This table contains calculated values of maximum zone-centre phonon frequency without LO shift and mean nearest-neighbour distance for 8 crystals of space group P4/mmm. All calculations were done in SevenNet using SevenNet-0.

```
crystal    max. phonon at Γ, no LO shift (cm⁻¹)  mean nearest-neighbour distance (Å)
LuYSn6                                       77                               3.3081
Au4BrCl3                                    180                               2.9509
VMo7                                        201                               2.7197
TiCrN2                                      349                               2.1018
YAlN2                                       590                               2.2992
La2VCrO6                                    621                               2.1236
KSrHf2O6                                    707                               2.2454
HfTiSn2O6                                   733                               2.1576
```

LuYSn6 has the largest mean nearest-neighbour distance (3.3081 Å) and TiCrN2 the smallest (2.1018 Å). For most crystals in the table, a higher maximum zone-centre phonon frequency without LO shift corresponds to a smaller mean nearest-neighbour distance. The trend is broken by KSrHf2O6 and TiCrN2. With 707 cm⁻¹, KSrHf2O6 has a higher maximum zone-centre phonon frequency without LO shift than TiCrN2 with 349 cm⁻¹, but the mean nearest-neighbour distance of KSrHf2O6 (2.2454 Å) is larger than that of TiCrN2 (2.1018 Å).